### Results for crystals that contain ruthenium: mean nearest-neighbour distance and maximum zone-centre phonon frequency without LO shift

Each of the 17 crystals that contain ruthenium in the table has its mean nearest-neighbour distance and maximum zone-centre phonon frequency without LO shift listed, as calculated with PET-OMat-S in UPET.

```
crystal              mean nearest-neighbour distance (Å)  max. phonon at Γ, no LO shift (cm⁻¹)
Ag3Ru (Cmmm)                                       2.766                                182.59
Ir3RuSn4 (R3)                                      2.753                                194.25
Co2NiRu (P4/mmm)                                   2.506                                234.95
NiAgRu2 (I4/mmm)                                   2.617                                234.96
CoRhRu2 (Pmm2)                                     2.601                                253.10
MnCo2Ni4Ru (P-4m2)                                 2.515                                265.79
CoRuAs (P4/nmm)                                    2.361                                309.36
AlCu2Ru (R-3m)                                     2.502                                335.29
Al4NiIrRu2 (R-3m)                                  2.543                                354.60
NiPd2RuSi8 (Cm)                                    2.406                                373.55
Al4Co2CuRu (I4/mmm)                                2.476                                374.19
IrRuSiGe (Pmn2_1)                                  2.476                                383.83
CoPtRuSi6 (Imm2)                                   2.349                                429.65
LaRu2BiO6 (R32)                                    2.120                                544.81
Ta2VRu2N5 (P-6m2)                                  2.112                                641.03
TiRuBi2O6 (Pmm2)                                   2.021                                669.16
SrCaTaRuO6 (F-43m)                                 2.152                                844.39
```

The maximum zone-centre phonon frequency without LO shift and the mean nearest-neighbour distance tend to move in opposite directions: a higher maximum zone-centre phonon frequency without LO shift usually comes with a smaller mean nearest-neighbour distance. The tendency does not hold for Al4Co2CuRu and CoRuAs. The maximum zone-centre phonon frequency without LO shift of Al4Co2CuRu is higher, at 374.19 cm⁻¹ against 309.36 cm⁻¹, but its mean nearest-neighbour distance is larger: 2.476 Å against 2.361 Å.

The same happens for CoRhRu2 and Co2NiRu. Although CoRhRu2 has the higher maximum zone-centre phonon frequency without LO shift of the two (253.10 cm⁻¹ for CoRhRu2, 234.95 cm⁻¹ for Co2NiRu), its mean nearest-neighbour distance is larger, with 2.601 Å against 2.506 Å for Co2NiRu. No crystal here exceeds the mean nearest-neighbour distance of Ag3Ru, which is 2.766 Å, and none falls below that of TiRuBi2O6, which is 2.021 Å.